This table gathers 8 films with (110) faces and gives the surface energy and mean nearest-neighbour distance of each, as PET-OMat-S predicts them in UPET.

```
crystal        crystal structure    film  surface energy (J/m²)  mean nearest-neighbour distance (Å)
IrRu(110)                 P4/mmm  11.4 Å                  3.108                               2.6420
Mn(110)                      fcc  12.4 Å                  2.765                               2.5010
WSi2(110)                 I4/mmm   9.1 Å                  2.054                               2.5399
TaW(110)               CsCl type   9.2 Å                  2.791                               2.7425
Ca(110)                      fcc   7.8 Å                  0.468                               3.8096
La2Co3(110)                 Cmce   4.3 Å                  0.705                               2.4485
ZrHfCrN3(110)               I4mm   4.5 Å                  1.044                               2.1157
HfC(110)             zinc blende   5.3 Å                  1.896                               2.1083
```

Ca(110) has the largest mean nearest-neighbour distance in the table, 3.8096 Å, while HfC(110) has the smallest, 2.1083 Å. We find no obvious pattern linking the surface energy to the mean nearest-neighbour distance across the table.